Using VASP 6.6.1 with PBEsol, we calculated the density of states near the Fermi level, change in volume per atom and distance to the site's neighbours of 10 point defects in crystals that contain strontium. Here are the numbers.

```
crystal     crystal structure                                             defect  DOS within 0.4 eV of the Fermi level (states/eV per atom)  change in volume (%)  mean distance to neighbours (Å)
Sr2N                     R-3m                                              25% B                                                      0.673                 6.176                           2.7515
SrGa2CdPd                Cmme                         Mg-doped, cell of 30 atoms                                                      0.517                 0.169                           2.9517
Sr2Sc2As2C              P-6m2                         Ba-doped, cell of 28 atoms                                                      0.392                 0.827                           3.0427
SrPtSb                  P-6m2  25% Sn, +0.75% biaxial strain in the (0001) plane                                                      0.501                -0.207                           2.6212
SrHfNi2Bi2                R3m                                           12.5% Al                                                      0.360                 4.038                           2.7531
Sr3AlO                  Pm-3m                          N-doped, cell of 40 atoms                                                      0.716                 0.599                           2.5319
SrCd                CsCl type                                           6.25% In                                                      0.703                -0.140                           3.4482
SrAg4BiSb                 R3m                         Mg-doped, cell of 28 atoms                                                      0.199                 0.536                           3.1366
SrCu2O3                  Cmmm                                            5.56% N                                                      0.357                 0.123                           1.8799
SrRuO3                 I4/mcm                                            4.17% N                                                      0.550                 0.017                           1.7868
```

The change in volume per atom is largest for Sr2N with 25% B (6.176 %) and smallest for SrPtSb with 25% Sn (-0.207 %). We see no clear link between the change in volume per atom and the distance to the site's neighbours for these crystals.